Tabulated density of states near the Fermi level, c-axis Drude plasma energy and product of resistivity and mean free path for crystals that contain rhodium

Calculated values of the density of states near the Fermi level, c-axis Drude plasma energy and product of resistivity and mean free path are given below for 10 crystals that contain rhodium. They were obtained with PBE, using VASP 6.6.1.

| crystal | structure | DOS within 0.2 eV of the Fermi level (states/eV per atom) | c-axis Drude plasma energy (eV) | resistivity × mean free path (×10⁻¹⁶ Ω m²) |
|---|---|---|---|---|
| TaCo2Rh | P4/mmm | 0.9 | 4.606 | 10.0 |
| FePdRh2 | P4mm | 1.4 | 3.918 | 6.4 |
| CaRh2P2 | I4/mmm | 0.6 | 3.615 | 22.9 |
| RhRu4 | I4/mmm | 1.1 | 7.199 | 4.7 |
| AlNiRh | P3m1 | 0.6 | 3.539 | 9.2 |
| TiAl2Rh | R-3m | 1.0 | 4.344 | 9.0 |
| Co2RhW | P4/mmm | 0.6 | 4.168 | 13.9 |
| Al3Co2Rh | P-3m1 | 0.4 | 4.182 | 17.2 |
| Co2RhIr | R-3m | 1.5 | 6.450 | 4.4 |
| NiRhRu | P3m1 | 1.5 | 6.111 | 4.8 |

The mean density of states near the Fermi level is 0.7 states/eV per atom among the 3 crystals that contain aluminium and 1.1 states/eV per atom among the remaining ones. The product of resistivity and mean free path tends to be smaller where the density of states near the Fermi level is higher. The tendency does not hold for TaCo2Rh and AlNiRh. Here TaCo2Rh has the higher density of states near the Fermi level (0.9 states/eV per atom, against 0.6 states/eV per atom for AlNiRh), but its product of resistivity and mean free path, 10.0 ×10⁻¹⁶ Ω m², is larger than the 9.2 ×10⁻¹⁶ Ω m² found for AlNiRh.